Using r2SCAN as implemented in VASP, the outward shift of the neighbours, defect formation energy and density of states near the Fermi level were computed for 10 cadmium vacancies. The table summarizes these values.

| crystal | crystal structure | defect | mean outward shift of neighbours (Å) | defect formation energy (eV) | DOS within 0.4 eV of the Fermi level (states/eV per atom) |
|---|---|---|---|---|---|
| Zn5Cd | P-6m2 | Cd vacancy, cell of 23 atoms | -0.07 | -0.22 | 0.26 |
| Cd | hcp | Cd vacancy, cell of 35 atoms | -0.11 | 0.34 | 0.27 |
| Li2CdAu | Heusler | Cd vacancy, cell of 31 atoms | -0.21 | 0.52 | 0.29 |
| CaCd3 | Cu3Au type | Cd vacancy, cell of 31 atoms | 0.08 | 0.53 | 0.49 |
| Zr5CdPb3 | P6_3/mcm | Cd vacancy, cell of 35 atoms | -0.11 | 0.69 | 0.74 |
| CdPt3 | Cu3Au type | Cd vacancy, cell of 31 atoms | -0.07 | 0.99 | 0.80 |
| ScCd3 | P6_3/mmc | Cd vacancy, cell of 23 atoms | -0.04 | 1.22 | 0.60 |
| Na5Cd2As3 | I4/mmm | Cd vacancy, cell of 29 atoms | 0.13 | 1.82 | 0.43 |
| CdO | rock salt | Cd vacancy, cell of 31 atoms | 0.16 | 2.07 | 0.51 |
| CaCd3O4 | P4/mmm | Cd vacancy (site 2 of 2), cell of 31 atoms | 0.16 | 4.90 | 0.44 |

Among the crystals in the table, the Cd vacancy in CaCd3O4 has the highest defect formation energy, at 4.90 eV, and the Cd vacancy in Zn5Cd the lowest, at -0.22 eV. A larger outward shift of the neighbours usually goes together with a higher defect formation energy in this table. A case that does not fit is that of the Cd vacancy in Zn5Cd and the Cd vacancy in Li2CdAu. The outward shift of the neighbours is -0.07 Å for the Cd vacancy in Zn5Cd and -0.21 Å for the Cd vacancy in Li2CdAu, and the defect formation energy is -0.22 eV and 0.52 eV, so the crystal with the larger outward shift of the neighbours here has the lower defect formation energy.

Defect energies here refer to neutral defects and to atoms exchanged with the pure elements.